### Calculated maximum zone-centre phonon frequency without LO shift and longitudinal speed of sound of crystals that contain titanium

This table contains calculated values of maximum zone-centre phonon frequency without LO shift and longitudinal speed of sound for 13 crystals that contain titanium. All calculations were done in UPET using PET-OMat-S.

\begin{tabular}{lrr}
\hline
crystal & max. phonon at Γ, no LO shift (cm⁻¹) & longitudinal speed of sound (km/s) \\
\hline
TiSi4C5 (R3m) & 876 & 10.325 \\
Ti2Si3C5 (R3m) & 811 & 9.257 \\
Ti4NbN5 (I4/m) & 574 & 8.976 \\
TiNbAl6 (P4/mmm) & 350 & 7.583 \\
TiSnO4 (Cmmm) & 735 & 7.534 \\
HfTi3AlN3 (P-3m1) & 561 & 7.252 \\
Hf2TiNbO8 (Pmmm) & 765 & 6.848 \\
TiVMnFe (P4mm) & 371 & 6.810 \\
Hf4TiNbN6 (P3m1) & 540 & 6.175 \\
TiWC (P3m1) & 672 & 5.880 \\
TiVGe4 (F222) & 319 & 5.816 \\
TiTa2Co9 (P4/mmm) & 275 & 5.754 \\
TiTaNb2Ni8 (R3m) & 389 & 5.729 \\
\hline
\end{tabular}

Crystals with a higher maximum zone-centre phonon frequency without LO shift mostly also have a higher longitudinal speed of sound. One exception is TiWC. Its maximum zone-centre phonon frequency without LO shift is higher than that of TiNbAl6 (672 cm⁻¹ against 350 cm⁻¹), but its longitudinal speed of sound, 5.880 km/s, is lower than that of TiNbAl6, 7.583 km/s. The 3 crystals that contain carbon have a mean longitudinal speed of sound of 8.487 km/s. For the others, the mean is 6.848 km/s. Of all crystals in the table, TiSi4C5 has the highest longitudinal speed of sound, at 10.325 km/s. TiTaNb2Ni8 has the lowest, at 5.729 km/s. These results do not indicate whether every listed crystal can be made. Some of the crystals exist only on paper.